## Table of bulk modulus, formation energy, Debye temperature and density for crystals of space group P312

This table gives the bulk modulus, formation energy, Debye temperature and density of 10 crystals of space group P312, as obtained from PET-MAD-S 1.6 calculations carried out in UPET 0.3.1.

```
crystal    bulk modulus (GPa)  formation energy (eV/atom)  elastic Debye temperature (K)  density (g/cm³)
Ta6CN2                    245                      −0.952                            393           15.439
Ta4CN                     254                      −0.875                            399           15.313
Ta6C2N                    259                      −0.819                            407           15.232
Nb6C2N                    213                      −0.752                            412            7.874
Nb6CN2                    217                      −0.915                            445            8.042
NbAl10W                   111                      −0.208                            490            4.874
Ti6VW3Si6                 173                      −0.681                            505            7.378
LiZnAlF6                   98                      −3.314                            548            3.967
Ti6V3WSi6                 156                      −0.772                            582            5.675
LiMgAlF6                   92                      −3.734                            659            3.260
```

Looking down the table, one sees that the bulk modulus mostly follows the density: crystals with a higher density usually have a higher bulk modulus. The trend does not hold for Ta6CN2 and Ta6C2N. Although Ta6CN2 has the higher density of the two (15.439 g/cm³ against 15.232 g/cm³), its bulk modulus is lower than that of Ta6C2N (245 GPa against 259 GPa). The bulk modulus is highest for Ta6C2N (259 GPa) and lowest for LiMgAlF6 (92 GPa).